Computed lattice parameter c, density and mean nearest-neighbour distance for crystals of space group I-42m that contain selenium

We calculated the lattice parameter c, density and mean nearest-neighbour distance of 16 crystals of space group I-42m that contain selenium with LDA, using SIESTA, and collected the results in the table below. The mean atomic mass is set by the formula alone, not by the calculations.

| crystal | c (Å) | mean atomic mass (u) | density (g/cm³) | mean nearest-neighbour distance (Å) |
|---|---|---|---|---|
| Zn2AlAgSe4 | 11.1579 | 72.7 | 5.24 | 2.4305 |
| TiAg4Se4 | 11.2784 | 88.4 | 6.35 | 2.5025 |
| Cu2AgPSe4 | 10.3621 | 72.7 | 5.68 | 2.3500 |
| AgAu2PSe4 | 11.1184 | 106.1 | 7.28 | 2.4040 |
| ZnCu2GeSe4 | 11.0840 | 72.6 | 5.61 | 2.3894 |
| Cd4TeSeS2 | 11.9776 | 90.0 | 5.54 | 2.5643 |
| Li2AgPSe4 | 10.4926 | 58.6 | 4.41 | 2.3426 |
| Cs2RbTaSe8 | 9.6974 | 97.0 | 5.23 | 2.6731 |
| ZnCd3Se4 | 9.0954 | 89.8 | 6.59 | 2.6087 |
| Cu3SbSe4 | 11.2078 | 78.5 | 5.86 | 2.4081 |
| CdAu2GeSe4 | 11.7416 | 111.9 | 7.27 | 2.4948 |
| Pd4SeO3 | 11.5319 | 69.1 | 8.22 | 2.0769 |
| Cu3AsSe4 | 11.0001 | 72.7 | 5.69 | 2.3793 |
| Pd4Se3O | 13.1836 | 84.8 | 7.89 | 2.2061 |
| Cu2ZnSnSe4 | 11.2949 | 78.4 | 5.76 | 2.4163 |
| CdCu2GeSe4 | 11.0082 | 78.5 | 5.77 | 2.4171 |

Ordering the crystals by rising mean atomic mass puts them roughly in order of rising mean nearest-neighbour distance too. Compare Pd4Se3O and Zn2AlAgSe4. The mean atomic mass is 84.8 u for Pd4Se3O and 72.7 u for Zn2AlAgSe4, so Pd4Se3O has the higher mean atomic mass. Still, its mean nearest-neighbour distance of 2.2061 Å is smaller than the 2.4305 Å of Zn2AlAgSe4. The largest mean nearest-neighbour distance belongs to Cs2RbTaSe8 (2.6731 Å), the smallest mean nearest-neighbour distance to Pd4SeO3 (2.0769 Å). Volumes from LDA tend to be a little too small, which makes the densities a little too high.